## Properties of crystals of three elements: product of resistivity and mean free path and mean nearest-neighbour distance

For 7 crystals of three elements, the product of resistivity and mean free path and mean nearest-neighbour distance were calculated with PBE, using VASP 6.6.1, and are collected in the table. The mean atomic mass is derived from the chemical formula rather than from the calculations.

| crystal | mean atomic mass (u) | resistivity × mean free path (×10⁻¹⁶ Ω m²) | mean nearest-neighbour distance (Å) |
|---|---|---|---|
| Y2ZnCu (Heusler) | 77 | 13.46 | 3.06 |
| LaY2S3 (Immm) | 69 | 11.34 | 2.78 |
| AlCu3Pt (R3m) | 83 | 8.89 | 2.59 |
| AlNi2Se2 (I4/mmm) | 60 | 10.73 | 2.53 |
| TaMoSi2 (R-3m) | 83 | 8.05 | 2.52 |
| FeCoPt (P3m1) | 103 | 7.32 | 2.51 |
| ZrRuN2 (P-6m2) | 55 | 11.20 | 2.23 |

In general, the mean atomic mass is lower where the product of resistivity and mean free path is larger. Not all crystals follow this pattern. For Y2ZnCu, the product of resistivity and mean free path is 13.46 ×10⁻¹⁶ Ω m² and thus larger than the 10.73 ×10⁻¹⁶ Ω m² of AlNi2Se2, while the mean atomic mass of Y2ZnCu (77 u) is higher than that of AlNi2Se2 (60 u). The product of resistivity and mean free path is largest for Y2ZnCu and smallest for FeCoPt, with values of 13.46 ×10⁻¹⁶ Ω m² and 7.32 ×10⁻¹⁶ Ω m² respectively.